For 17 point defects in crystals that contain cadmium, the table shows the distance to the site's neighbours and maximum gap near the Fermi level. These were obtained from PBEsol calculations in VASP.

| crystal | crystal structure | defect | mean distance to neighbours (Å) | max. gap near the Fermi level (eV) |
|---|---|---|---|---|
| MgTi2CdO6 | R3 | Zr-doped, cell of 40 atoms | 2.090 | 3.18 |
| ZrCdO3 | R3c | Nb-doped, cell of 30 atoms | 2.012 | 2.37 |
| MgCdSn2O6 | R3 | Zn-doped, cell of 40 atoms | 2.237 | 1.75 |
| Zn5CdS6 | P3m1 | As-doped, cell of 36 atoms | 2.431 | 1.44 |
| CdGeO3 | R-3 | 12.5% Sb | 2.368 | 1.39 |
| Zn2BeCd3S6 | P3m1 | Ag-doped, cell of 36 atoms | 2.440 | 1.28 |
| MgCdTe2 | P3m1 | P-doped, +1.6% biaxial strain in the (0001) plane, cell of 36 atoms | 2.519 | 1.08 |
| MgZnCdTe3 | P6_3mc | As-doped, cell of 36 atoms | 2.533 | 0.88 |
| Mg2CdO3 | C2/m | 5.56% P | 2.421 | 0.86 |
| MgZn2Cd2Te5 | Imm2 | 20% As | 2.541 | 0.81 |
| ZnCd2Se2S | Cm | 16.7% Cu | 2.388 | 0.61 |
| CdSiAs2 | I-42d | Ag-doped, cell of 32 atoms | 2.548 | 0.55 |
| ZnCd3Se4 | P3m1 | 8.33% Al | 2.440 | 0.54 |
| Cd3SeS2 | P3m1 | Cl-doped, cell of 24 atoms | 2.759 | 0.51 |
| ZnCd4Se5 | I-4m2 | 20% P | 2.525 | 0.43 |
| Cd4Te3Se | Pmm2 | Sb-doped, cell of 32 atoms | 2.740 | 0.36 |
| Cd2TeSe | R3m | Zn-doped, cell of 28 atoms | 2.573 | 0.21 |

At the top of the range in distance to the site's neighbours stands Cl-doped Cd3SeS2, with 2.759 Å. At the bottom stands Nb-doped ZrCdO3, with 2.012 Å. Most crystals with a larger maximum gap near the Fermi level have a smaller distance to the site's neighbours. The rule is not strict.

P-doped MgCdTe2 does not fit the pattern when set beside ZnCd2Se2S with 16.7% Cu. Its maximum gap near the Fermi level is larger (1.08 eV against 0.61 eV). Its distance to the site's neighbours is larger (2.519 Å against 2.388 Å). The 5 crystals that contain oxygen have a mean distance to the site's neighbours of 2.226 Å. For the others, the mean is 2.536 Å.